For 11 cobalt-doped crystals we calculated the maximum atomic spin moment and gap between filled and empty levels with PBE, using CP2K, and the results are collected in the following table. The calculations start from structures that had already been relaxed with PBEsol.

| crystal | crystal structure | defect | max. spin moment of an atom (μB) | gap between filled and empty levels (eV) |
|---|---|---|---|---|
| KAgO | I4/mmm | Co-doped, cell of 36 atoms | 1.76 | 0.498 |
| LiBO2 | I-42d | Co-doped, cell of 32 atoms | 2.89 | 0.459 |
| AlGa2InO6 | Cm | Co-doped, cell of 30 atoms | 2.94 | 0.346 |
| FePO4 | P2_1/c | Co-doped, cell of 24 atoms | 4.17 | 0.329 |
| RuP4 | P-1 | Co-doped, cell of 30 atoms | 0.59 | 0.207 |
| OsAs2 | Pnnm | Co-doped, +0.5% biaxial strain in the (010) plane, cell of 24 atoms | 0.73 | 0.116 |
| SiSn | R-3m | Co-doped, cell of 28 atoms | 0.82 | 0.000 |
| AlGaO3 | R-3 | Co-doped, cell of 40 atoms | 3.00 | 0.000 |
| AlAgS2 | I-42d | Co-doped, cell of 32 atoms | 1.83 | 0.000 |
| ZnCdO2 | P3m1 | Co-doped, cell of 36 atoms | 2.71 | 0.000 |
| NaF | rock salt | Co-doped, cell of 32 atoms | 2.02 | 0.000 |

Averaged over the 6 crystals that contain oxygen, the gap between filled and empty levels is 0.272 eV. For the rest it is 0.065 eV. In this table the maximum atomic spin moment and the gap between filled and empty levels are not related in any clear way.